# Gap between filled and empty levels and defect formation energy for point defects in crystals that contain selenium

The gap between filled and empty levels and defect formation energy given below for 10 point defects in crystals that contain selenium were obtained from PBE calculations performed with CP2K 2026.2.

\begin{tabular}{lrrrr}
\hline
crystal & crystal structure & defect & gap between filled and empty levels (eV) & defect formation energy (eV) \\
\hline
CdHgSeS & R3m & Cd interstitial, cell of 29 atoms & 0.4 & 1.117 \\
GeAsSe & – & Ge vacancy (site 1 of 2), sheet, cell of 23 atoms & 0.7 & 2.250 \\
In2CdSe4 & P-42m & In vacancy, cell of 27 atoms & 0.0 & 3.233 \\
Hf2Sn2SeS7 & Cm & Hf vacancy, cell of 23 atoms & 0.1 & 6.044 \\
Bi2SeO2 & I4/mmm & Cu interstitial, cell of 26 atoms & 0.0 & 1.652 \\
HfSn2Se2S4 & – & Sn vacancy (next to 3 S and 3 Se), sheet, cell of 26 atoms & 0.5 & 2.081 \\
Sb4Te5Se & – & Se-on-Sb antisite (next to 1 Se and 5 Te), sheet, cell of 20 atoms & 0.0 & 1.045 \\
Li2ZnSeO & P4/mmm & Zn-on-Li antisite, cell of 40 atoms & 0.0 & 2.063 \\
GeSe2 & – & Ge vacancy, sheet, cell of 35 atoms & 0.5 & 1.662 \\
Pb2SeS & R-3m & S-on-Se antisite, cell of 28 atoms & 0.3 & 0.045 \\
\hline
\end{tabular}

The gap between filled and empty levels and the defect formation energy do not appear to be correlated in any obvious way for these crystals. All defects are neutral, and their energies refer to atoms exchanged with the pure elements.